### Debye temperature, longitudinal speed of sound and Poisson's ratio of crystals that contain hafnium

SevenNet calculations with SevenNet-0 gave the Debye temperature, longitudinal speed of sound and Poisson's ratio of the 15 crystals that contain hafnium set out in the table. Unlike the other columns, the mean atomic mass is not a computed quantity but follows from the formula.

```
crystal             mean atomic mass (u)  elastic Debye temperature (K)  longitudinal speed of sound (km/s)  Poisson's ratio
Zr2Hf2C (P4/mmm)                   110.3                          250.2                                 4.4            0.371
ZrHf3Al12 (Amm2)                    59.4                          291.6                                 5.0            0.371
HfWO4 (Pc)                          71.1                          295.6                                 4.5            0.380
Hf2TaNi2Si3 (Cm)                    92.4                          297.4                                 5.0            0.381
ZrHfTaN3 (P3m1)                     82.1                          382.3                                 5.9            0.381
Hf2TiVO8 (Cm)                       48.6                          397.4                                 6.0            0.359
ZrHfB2 (P4/mmm)                     72.8                          419.8                                 5.6            0.284
Sr2HfTaO6 (P4/mmm)                  63.1                          425.9                                 5.8            0.308
HfVO4 (Pc)                          48.9                          440.8                                 6.1            0.350
HfNbO4 (Pc)                         55.9                          443.1                                 5.8            0.322
Hf2Nb2SiN5 (Immm)                   64.1                          455.8                                 5.5            0.283
HfGeO4 (Pc)                         52.5                          476.8                                 6.0            0.309
Hf4C3N (Pm-3m)                      95.5                          478.9                                 5.9            0.265
MgHfZnSnO6 (R3)                     48.3                          479.3                                 6.1            0.302
Mg4HfTiO8 (P222_1)                  32.3                          546.0                                 6.9            0.301
```

Taken across the table, the crystals with the higher Debye temperature mostly show the lower Poisson's ratio. HfGeO4 goes against this: its Debye temperature is higher than that of ZrHfB2 (476.8 K against 419.8 K), yet its Poisson's ratio is higher (0.309 against 0.284). Hf2TaNi2Si3 and Zr2Hf2C are a further exception: Hf2TaNi2Si3 has the higher Debye temperature (297.4 K against 250.2 K), yet its Poisson's ratio is higher, at 0.381 against 0.371.